### Notes on formation energy and elastic constant C12 in crystals of space group P3m1

Table of formation energy and elastic constant C12, calculated with PET-OMat-S+D3(BJ) in UPET 0.3.1, covering 8 crystals of space group P3m1.

| crystal | formation energy (eV/atom) | C12 (GPa) |
|---|---|---|
| Bi5SbTe7Se2 | −0.244 | 22.6 |
| AlGaIn2Se3S | −0.542 | 27.9 |
| VSnS4 | −0.654 | 31.1 |
| MgCd2Te2Se | −0.576 | 33.1 |
| Sn3Se5S | −0.402 | 34.4 |
| CaMg2BiP | −0.693 | 35.6 |
| CdHgTeS | −0.264 | 43.0 |
| PtSnS4 | −0.499 | 47.8 |

Plotted against the formation energy, the elastic constant C12 would show no clear pattern for these entries.